Computed values of the band gaps are given for 12 crystals of space group P1. We used r2SCAN within VASP 6.6.1. The calculations do not produce the mean atomic mass. We obtain it from the formula of each crystal.

\begin{tabular}{lrr}
\hline
crystal & band gap (eV) & mean atomic mass (u) \\
\hline
HfSi7O16 & 6.32 & 26 \\
SiGe & 0.00 & 50 \\
Ga3AlN4 & 2.62 & 37 \\
WS2 & 1.15 & 83 \\
Ag5Sn2Sb3 & 0.00 & 114 \\
Al2InN3 & 2.66 & 35 \\
Mg7ZnS8 & 4.19 & 31 \\
In2BiP & 0.03 & 117 \\
Cs4Mg3P4O16 & 0.02 & 36 \\
CdS & 1.62 & 72 \\
H3F2 & 9.38 & 8 \\
LaAgS2 & 2.52 & 78 \\
\hline
\end{tabular}

We observe an inverse trend between the mean atomic mass and the band gap. Exceptions may occur. The trend does not hold for LaAgS2 and Cs4Mg3P4O16. LaAgS2 has a mean atomic mass of 78 u, which is higher than the 36 u of Cs4Mg3P4O16. Its band gap of 2.52 eV is still larger than the 0.02 eV of Cs4Mg3P4O16.